Computed band gap and maximum atomic spin moment across crystals that contain sodium

For 12 crystals that contain sodium, band gap and maximum atomic spin moment were computed with VASP at the r2SCAN level and are collected below. Crystal structures were relaxed beforehand with PBE. Unlike the other columns, the mean atomic mass comes from the formula alone.

```
crystal    structure  band gap (eV)  mean atomic mass (u)  max. spin moment of an atom (μB)
NaLaRu2O6     P4/mmm           0.00                  46.0                             0.000
NaLuVO4         I4mm           0.00                  44.7                             0.979
NaLaVO4         I4mm           0.00                  39.5                             0.986
Na2VF6         P-3m1           0.00                  23.4                             0.992
Na2VF6         P-31m           0.00                  23.4                             0.996
NaLiNi4O6      P-3m1           0.00                  30.1                             1.323
NaFeAs        P4/nmm           0.00                  51.3                             2.650
NaScMn2O6      I-42m           0.21                  27.4                             2.756
NaCrSe2         R-3m           0.98                  58.2                             3.182
NaScFe2O4     P4/mmm           0.00                  30.5                             3.283
NaFeF3          Cmcm           0.85                  27.2                             3.716
NaMnF4        P2_1/c           1.64                  25.7                             3.764
```

The data show a tendency for band gap to be larger where maximum atomic spin moment is larger. For NaScFe2O4 and NaScMn2O6, the trend is reversed: 3.283 μB against 2.756 μB in maximum atomic spin moment, but 0.00 eV against 0.21 eV in band gap, so the band gap of NaScFe2O4 is smaller. NaFeF3 and NaMnF4 have nearly equal maximum atomic spin moments (3.716 μB and 3.764 μB) but clearly different band gaps (0.85 eV and 1.64 eV).